**Table of density, elastic constant C13, elastic constant C12 and minimum optical phonon frequency for crystals of space group P4/mmm that contain cobalt**

For 15 crystals of space group P4/mmm that contain cobalt, the density, elastic constant C13, elastic constant C12 and minimum optical phonon frequency were computed with PET-OMat-S using UPET 0.3.1, and the results are given in the table.

| crystal | density (g/cm³) | C13 (GPa) | C12 (GPa) | min. optical phonon at Γ (cm⁻¹) |
|---|---|---|---|---|
| SrCoCO2 | 5.3 | 37.01 | 109.24 | -197.4 |
| CoNiW2 | 15.0 | 163.76 | 368.10 | 97.7 |
| LiCo4Bi2P | 7.3 | 25.68 | 62.88 | -85.2 |
| Ti2AlCo | 5.1 | 118.46 | 73.45 | 139.3 |
| NbAlCo2 | 7.6 | 142.46 | 129.96 | 160.9 |
| MnFe5Co2Ni2 | 8.3 | 122.80 | 146.41 | 85.8 |
| Al4CoNi2Ag | 6.3 | 130.51 | 56.29 | 106.4 |
| TaVCo2 | 11.1 | 149.24 | 148.93 | 112.5 |
| TaNb3Co12 | 10.0 | 159.42 | 158.75 | 124.4 |
| CoPdSi4 | 5.4 | 111.43 | 81.47 | 127.9 |
| Ta2CoCu | 13.7 | 149.68 | 158.05 | 92.1 |
| VMn5Co4 | 7.9 | 128.72 | 125.34 | 75.6 |
| Mn4Co3Pt | 9.8 | 182.89 | 149.40 | 82.4 |
| GaFe2Co | 8.3 | 111.78 | 138.77 | 155.8 |
| Co2PtSi3 | 9.1 | 157.81 | 162.44 | -68.5 |

In most cases, a crystal with a higher density than another also has the higher elastic constant C12 of the two. Compared with SrCoCO2, LiCo4Bi2P has a higher density (7.3 g/cm³ versus 5.3 g/cm³) but a lower elastic constant C12 (62.88 GPa versus 109.24 GPa), contrary to the general pattern. Similarly, TaVCo2 has a higher density than Co2PtSi3 (11.1 g/cm³ and 9.1 g/cm³, respectively), whereas its elastic constant C12 is lower, at 148.93 GPa against 162.44 GPa for Co2PtSi3. In the table of phonon frequencies, a negative value denotes an imaginary frequency, which indicates that the structure is not stable in this form.